PBEsol calculations in FLEUR MaX-R8.1 give the band gaps shown below for 8 crystals that contain oxygen. Relaxation of the structures was done earlier with PBE. Unlike the other columns, the mean atomic mass follows from the formula alone.

```
crystal           structure  band gap (eV)  mean atomic mass (u)
Li8ZrO6                 R-3          4.858                    16
Mg3ZnO4               Pm-3m          2.071                    25
Ti2N2O               Cmc2_1          2.041                    28
TiFeO3                  R-3          0.000                    30
YFeO3      cubic perovskite          0.000                    39
Ba2ZrSnO6            P4/mmm          1.996                    58
IrO2                 rutile          0.000                    75
Yb3SnO                Pm-3m          0.000                   131
```

Where the mean atomic mass is higher, the band gap is usually smaller. One case against the tendency is Ba2ZrSnO6 versus TiFeO3: mean atomic mass 58 u against 30 u, but band gap 1.996 eV against 0.000 eV, so the band gap of Ba2ZrSnO6 is larger.